Calculated density of states near the Fermi level, degree of spin polarisation near the Fermi level and maximum atomic spin moment of crystals of space group Pmmm that contain nickel

The following table covers 6 crystals of space group Pmmm that contain nickel. Their density of states near the Fermi level, degree of spin polarisation near the Fermi level and maximum atomic spin moment are not measured values but results of LDA calculations that I carried out with Quantum ESPRESSO. The crystal structures were relaxed beforehand with a different method, PBEsol. I obtained the mean atomic mass from the formula, not from the calculations. Such calculations cannot establish that all of these crystals can be made. Some of them have only been described on paper.

\begin{tabular}{lrrrr}
\hline
crystal & DOS within 0.2 eV of the Fermi level (states/eV per atom) & mean atomic mass (u) & degree of spin polarisation (\%) & max. spin moment of an atom (μB) \\
\hline
Mn2Ni4PdPt & 1.11 & 81 & 14.1 & 3.1 \\
MnFeNi2 & 1.35 & 57 & 33.5 & 2.3 \\
MnFeCoNi & 1.52 & 57 & 37.5 & 1.6 \\
FeNiPdPt & 0.93 & 104 & 54.9 & 3.1 \\
Mn2Ni4AuPd & 0.94 & 81 & 9.2 & 3.3 \\
FeCoNiPt & 0.80 & 92 & 39.2 & 2.8 \\
\hline
\end{tabular}

The table shows a general trend of lower mean atomic masses in crystals with higher densities of states near the Fermi level. Compared with FeCoNiPt, FeNiPdPt has a higher density of states near the Fermi level, 0.93 states/eV per atom against 0.80 states/eV per atom. Its mean atomic mass, however, is higher: 104 u for FeNiPdPt and 92 u for FeCoNiPt.